I calculated the distance to the site's neighbours, density of states near the Fermi level and change in volume per atom of 12 point defects in crystals that contain antimony with r2SCAN, using VASP 6.6.1, and the table lists the results.

| crystal | crystal structure | defect | mean distance to neighbours (Å) | DOS within 0.4 eV of the Fermi level (states/eV per atom) | change in volume (%) |
|---|---|---|---|---|---|
| Ga2SbP | R3m | 7.14% Cd | 2.647 | 0.1 | 0.87 |
| SrCu2Sb2 | P4/nmm | 12.5% Cd | 2.746 | 0.3 | 0.31 |
| Ti3Sb | Pm-3n | In-doped, cell of 32 atoms | 2.944 | 1.4 | 0.26 |
| GaIn2Sb3 | P3m1 | Hf-doped, cell of 24 atoms | 2.786 | 0.3 | −0.11 |
| CaZn2Sb2 | P-3m1 | Sn-doped, cell of 30 atoms | 2.660 | 0.1 | −0.23 |
| MgCuSb | half-Heusler | 25% Ag | 2.676 | 0.2 | −0.30 |
| CaHgGeSb2 | P-6m2 | 25% Sc | 3.536 | 0.4 | −0.81 |
| HfNi2Sb | P6_3/mmc | 25% Nb | 2.884 | 0.5 | −1.06 |
| LiMgSb | half-Heusler | Si-doped, cell of 24 atoms | 2.701 | 0.2 | −2.19 |
| MgAgSb | half-Heusler | Si-doped, cell of 24 atoms | 2.645 | 0.1 | −2.62 |
| SrCuSb | P6_3/mmc | 12.5% Sc | 3.288 | 0.4 | −3.34 |
| GaBSb2 | R3m | 25% Ge | 2.355 | 0.2 | −6.95 |

I see a general tendency for the distance to the site's neighbours to be larger in crystals whose density of states near the Fermi level is higher. Compare GaBSb2 with 25% Ge and Sn-doped CaZn2Sb2. Although the density of states near the Fermi level of GaBSb2 with 25% Ge (0.2 states/eV per atom) is higher than that of Sn-doped CaZn2Sb2 (0.1 states/eV per atom), the distance to the site's neighbours of GaBSb2 with 25% Ge (2.355 Å) is smaller than that of Sn-doped CaZn2Sb2 (2.660 Å). I also find the tendency broken by In-doped Ti3Sb and CaHgGeSb2 with 25% Sc. The density of states near the Fermi level of In-doped Ti3Sb is higher, 1.4 states/eV per atom compared with 0.4 states/eV per atom for CaHgGeSb2 with 25% Sc, but its distance to the site's neighbours is smaller, at 2.944 Å against 3.536 Å. No crystal here exceeds the distance to the site's neighbours of CaHgGeSb2 with 25% Sc, which is 3.536 Å, and none falls below that of GaBSb2 with 25% Ge, which is 2.355 Å. I compared the 3 crystals that contain gallium with the remainder. Their mean distance to the site's neighbours is 2.596 Å, that of the others 2.898 Å.